### Density of states near the Fermi level and net spin moment per atom of crystals of three elements

The density of states near the Fermi level and net spin moment per atom of 14 crystals of three elements were calculated with PBEsol, using SIESTA 5.4.2, and are given in the table. Before these runs, each structure was relaxed with LDA. The mean atomic mass column comes from the formula, not from the calculations.

```
crystal	DOS within 0.2 eV of the Fermi level (states/eV per atom)	mean atomic mass (u)	net moment per atom (μB)
MnRhP4 (P2/m)	0.31	47	0.020
Zn3CuO4 (C2/m)	0.39	40	0.000
CoNi2Pd3 (C2/m)	1.26	83	0.720
CrCoAs (P4/nmm)	0.94	62	0.702
TaMnGe4 (C2/m)	0.38	88	0.175
Fe3NiB2 (Fmm2)	0.76	41	0.934
TiVO4 (Cmmm)	0.44	27	0.166
MnFe2Si (Heusler)	0.98	49	0.754
TiNbO4 (P-4m2)	0.70	34	0.148
Fe3Co2Pd2 (R3m)	1.13	71	1.702
AlCo2Mo (Heusler)	1.05	60	0.563
MnFeNi6 (P4/mmm)	0.75	58	1.204
FeCo5Pd2 (P3m1)	0.89	70	1.389
NbVO4 (I-4m2)	0.59	35	0.304
```

Density of states near the Fermi level tends to be higher where net spin moment per atom is larger. MnFeNi6 and AlCo2Mo go against this: MnFeNi6 has the larger net spin moment per atom (1.204 μB against 0.563 μB) but the lower density of states near the Fermi level (0.75 states/eV per atom against 1.05 states/eV per atom). Mean net spin moment per atom: 1.197 μB for the 5 crystals that contain iron, 0.311 μB for the others. Of all entries, Fe3Co2Pd2 has the largest net spin moment per atom, 1.702 μB, and Zn3CuO4 the smallest net spin moment per atom, 0.000 μB.